For 16 point defects in crystals that contain nitrogen, the table gives the density of states near the Fermi level, distance to the site's neighbours and change in volume per atom as we calculate them with r2SCAN, using the unnamed code.

```
crystal	crystal structure	defect	DOS within 0.4 eV of the Fermi level (states/eV per atom)	mean distance to neighbours (Å)	change in volume (%)
B7P2N5	R3m	3.57% Si	0.09	1.78	0.2
CrMo3N4	P-3m1	Al-doped, cell of 32 atoms	0.42	2.04	0.2
Mn3N2	I4/mmm	O-doped, cell of 40 atoms	0.32	2.13	0.6
MoN	P6_3mc	Re-doped, cell of 32 atoms	0.35	2.16	-0.1
Ti3Nb2CN4	Cm	W-doped, cell of 30 atoms	0.39	2.18	-0.6
TiN	rock salt	O-doped, cell of 32 atoms	0.40	2.22	0.3
HfN	rock salt	Sn-doped, cell of 54 atoms	0.28	2.25	0.7
Hf4TiN5	I4/mmm	Zr-doped, cell of 50 atoms	0.33	2.27	0.2
ZrHfN2	Pm	C-doped, cell of 24 atoms	0.29	2.27	0.6
ZrN	rock salt	C-doped, cell of 32 atoms	0.31	2.28	0.5
HfTi3N4	Cmmm	16.7% Pb	0.48	2.34	10.2
WMoN2	P3m1	25% O	0.44	2.35	2.7
NbN	WC type	As-doped, cell of 36 atoms	0.12	2.38	0.4
Zr7HfN8	C2/m	Bi-doped, cell of 32 atoms	0.33	2.40	2.3
WMo3N4	P3m1	12.5% O	0.41	2.47	2.5
W6MoN7	P-6m2	14.3% Cl	0.47	2.69	9.3
```

Of all entries, W6MoN7 with 14.3% Cl shows the largest distance to the site's neighbours (2.69 Å) and B7P2N5 with 3.57% Si the smallest distance to the site's neighbours (1.78 Å). Sorting the rows by change in volume per atom shows that the distance to the site's neighbours mostly grows along with it, so a larger change in volume per atom tends to mean a larger distance to the site's neighbours. O-doped Mn3N2 and Zr-doped Hf4TiN5 go against this tendency: O-doped Mn3N2 has the larger change in volume per atom (0.6 % against 0.2 %), yet its distance to the site's neighbours is smaller, 2.13 Å against 2.27 Å.